For 12 point defects in crystals that contain calcium we give the distance to the site's neighbours and change in volume per atom. All values were computed with SevenNet-l3i5 using SevenNet 0.13.0.

| crystal | crystal structure | defect | mean distance to neighbours (Å) | change in volume (%) |
|---|---|---|---|---|
| Ca4Bi2O | I4/mmm | 25% Te | 3.32 | -0.020 |
| Ca2LiMg | Heusler | Ag-doped, cell of 32 atoms | 3.32 | -1.135 |
| Ca2Ge | I4/mmm | Na-doped, +1.5% biaxial strain in the (001) plane, cell of 24 atoms | 3.19 | -0.471 |
| BaSrCa2N2Cl2 | R3m | Te-doped, cell of 32 atoms | 3.14 | 2.977 |
| NaCa2TlI6 | Amm2 | Te-doped, cell of 30 atoms | 3.11 | 0.996 |
| BaCaW2O8 | I-4 | Y-doped, cell of 48 atoms | 2.46 | -1.131 |
| SrCaIr3O8 | R3m | Cl-doped, cell of 26 atoms | 2.36 | 3.406 |
| CaLa2SnO6 | R-3 | Bi-doped, cell of 40 atoms | 2.26 | 3.440 |
| Ca2SiCO6 | R32 | Lu-doped, cell of 40 atoms | 2.25 | -1.400 |
| BaCa3Zn2N4 | Amm2 | O-doped, cell of 30 atoms | 1.85 | -0.258 |
| Ca2GeO4 | P2_1/c | N-doped, cell of 28 atoms | 1.85 | 0.577 |
| CaWO4 | I4_1/a | V-doped, cell of 24 atoms | 1.77 | -3.377 |

Compare Bi-doped CaLa2SnO6 and Lu-doped Ca2SiCO6: the distance to the site's neighbours is 2.26 Å and 2.25 Å, practically the same, but the change in volume per atom is 3.440 % and -1.400 %. No consistent trend connects the distance to the site's neighbours with the change in volume per atom in the table. For the 7 crystals that contain oxygen, the mean distance to the site's neighbours is 2.32 Å. The remaining crystals give 2.92 Å.